The following table holds 11 sheets that contain sulfur. For each of them the band gap and mean nearest-neighbour distance were calculated with PBEsol, and the program used was GPAW.

```
crystal       band gap (eV)  mean nearest-neighbour distance (Å)
W3TeSe3S2               1.7                                2.470
HfSnSe3S                0.0                                2.610
ZrSnTeS3                0.0                                2.573
GeSn3Te3Se4S            0.0                                2.652
Cd2SeS                  0.2                                2.663
TiGe3Se4S4              0.0                                2.432
CoPS4                   0.8                                2.094
W4Te3S5                 0.0                                2.487
Hf3TeSeS4               0.6                                2.579
TiGeSe2S2               0.0                                2.412
Sn4TeSe3S4              0.4                                2.644
```

If we sort the crystals by mean nearest-neighbour distance, their band gap follows no clear pattern.